The values in the table come from PBE calculations in VASP 6.6.1 and give the outward shift of the neighbours, defect formation energy and maximum gap near the Fermi level of 6 carbon vacancies.

```
crystal  crystal structure                                                                            defect  mean outward shift of neighbours (Å)  defect formation energy (eV)  max. gap near the Fermi level (eV)
MgCO3                 R-3c                                                       C vacancy, cell of 39 atoms                                -0.008                         9.970                                3.17
SiC7                 P-42m  C vacancy (site 2 of 3), −1% biaxial strain in the (001) plane, cell of 31 atoms                                 0.037                         3.132                                1.00
SiC                   P3m1                                         C vacancy (site 5 of 5), cell of 39 atoms                                 0.032                         3.463                                0.80
K2PdC2               P-3m1                                                       C vacancy, cell of 29 atoms                                -0.300                         4.011                                0.70
Si6GeC5               P31m                                         C vacancy (site 1 of 2), cell of 35 atoms                                -0.056                         3.825                                0.38
Si4SnC5                R3m                                         C vacancy (site 4 of 5), cell of 39 atoms                                 0.119                         2.946                                0.37
```

Crystals with a higher defect formation energy tend to have a smaller outward shift of the neighbours, though the relation is not strict. The C vacancy in MgCO3 and the C vacancy in K2PdC2 go against this tendency: the C vacancy in MgCO3 has the higher defect formation energy (9.970 eV against 4.011 eV), yet its outward shift of the neighbours is larger (-0.008 Å against -0.300 Å). The C vacancy in Si4SnC5 has the largest outward shift of the neighbours in the table, 0.119 Å, and the C vacancy in K2PdC2 has the smallest, -0.300 Å.

Only neutral defects appear, and the reference for exchanged atoms is the pure elements.